The table below collects the calculated surface energy and mean nearest-neighbour distance of 12 films with (100) faces that contain tungsten, obtained with MACE-MPA-0 in MACE.

```
crystal        crystal structure    film  surface energy (J/m²)  mean nearest-neighbour distance (Å)
W5Mo2(100)                  Fmmm   6.3 Å                  3.878                                2.666
WMo2(100)                   Fmmm   4.7 Å                  3.515                                2.654
WMo3C4(100)                 Imm2   4.3 Å                  3.288                                2.090
NbWMo(100)                  Fmm2   4.8 Å                  3.095                                2.639
NbW(100)                    Cmmm   8.0 Å                  2.988                                2.723
NiPtW(100)                  Imm2   5.4 Å                  2.541                                2.562
W3Si4Ge2(100)               C2/m  11.8 Å                  1.895                                2.519
WSiGe(100)                  Ibam   8.0 Å                  1.783                                2.564
CoPtW2P2(100)             Pmn2_1   4.0 Å                  1.676                                2.308
WP2(100)                    C2/m  14.8 Å                  1.611                                2.407
WAs2(100)                   C2/m  15.8 Å                  1.266                                2.582
HfWTe8(100)                 P422   6.5 Å                  0.111                                2.856
```

Of the crystals listed, HfWTe8(100) has the largest mean nearest-neighbour distance, 2.856 Å, and WMo3C4(100) the smallest, 2.090 Å. Within this set, knowing the surface energy gives no clear indication of the mean nearest-neighbour distance.